For 11 crystals that contain cobalt, densities of states near the Fermi level were calculated with optB88-vdW using VASP 6.6.1 and are tabulated below. The mean atomic mass column comes from the formula alone.

```
crystal      structure  mean atomic mass (u)  DOS within 0.2 eV of the Fermi level (states/eV per atom)
MgCo3O4         P4/mmm                    33                                                       1.51
Co2NiSi6          Immm                    38                                                       0.25
CoNiPt2           Pmmm                   127                                                       1.23
FeCo4Ni           P3m1                    58                                                       0.96
CoW2Si3Ge3        I4mm                    81                                                       0.26
CoSi2         fluorite                    38                                                       0.35
AlFeCo2        Heusler                    50                                                       0.29
Al2CoNi        Heusler                    43                                                       0.65
Ti3CoPd2Ge3       Amm2                    70                                                       0.78
Co3Pb2S2          R-3m                    94                                                       0.65
FeCoSi4           R-3m                    38                                                       0.61
```

The density of states near the Fermi level is highest for MgCo3O4 (1.51 states/eV per atom) and lowest for Co2NiSi6 (0.25 states/eV per atom). Mean atomic mass and density of states near the Fermi level show no clear relation in this table. For the 4 crystals that contain silicon, the density of states near the Fermi level averages 0.37 states/eV per atom. The remaining crystals average 0.87 states/eV per atom.